Results for films that contain boron: band gap, electron affinity and ionisation energy

We calculated the band gap, electron affinity and ionisation energy of 12 films that contain boron with PBE0@PBE in GPAW 26.7.0 and give the results in the table. These values rest on structures relaxed earlier with PBE.

| crystal | crystal structure | film | band gap (eV) | electron affinity (eV) | ionisation energy (eV) |
|---|---|---|---|---|---|
| BN(10-10) | wurtzite | 4.4 Å | 6.23 | 0.709 | 6.937 |
| Al2BN3(100) | Cmc2_1 | 13.4 Å | 4.73 | 1.431 | 6.160 |
| CsNa2BO3(100) | – | 9 Å, O at the surface | 4.07 | 1.671 | 5.741 |
| AlGaB2N4(11-20) | P3m1 | 7.2 Å | 4.06 | 2.243 | 6.298 |
| BAsO4(100) | I-4 | 4.6 Å | 5.41 | 2.663 | 8.077 |
| LiBC(11-20) | P6_3/mmc | 5.5 Å | 1.99 | 2.790 | 4.780 |
| AlB2N3(100) | I-4m2 | 8.2 Å | 3.65 | 3.206 | 6.855 |
| Al2GaB3P3N3(10-10) | P31m | 4.8 Å | 3.03 | 3.303 | 6.335 |
| Al3BP4(010) | Cm | 3.7 Å | 3.25 | 3.355 | 6.606 |
| NbBO4(110) | I4_1/amd | 8.9 Å | 5.37 | 4.122 | 9.490 |
| B7As2P5(110) | – | 11 Å, As at the surface | 1.79 | 4.211 | 6.000 |
| BP(110) | – | 11 Å, P at the surface | 1.68 | 4.645 | 6.325 |

The electron affinity ranges from 0.709 eV for BN(10-10) up to 4.645 eV for BP(110). On the whole, the electron affinity falls as the band gap rises: where the band gap is larger, the electron affinity tends to be smaller. NbBO4(110) and LiBC(11-20) go the other way. Although the band gap of NbBO4(110) is larger (5.37 eV versus 1.99 eV), its electron affinity of 4.122 eV is larger than the 2.790 eV found for LiBC(11-20).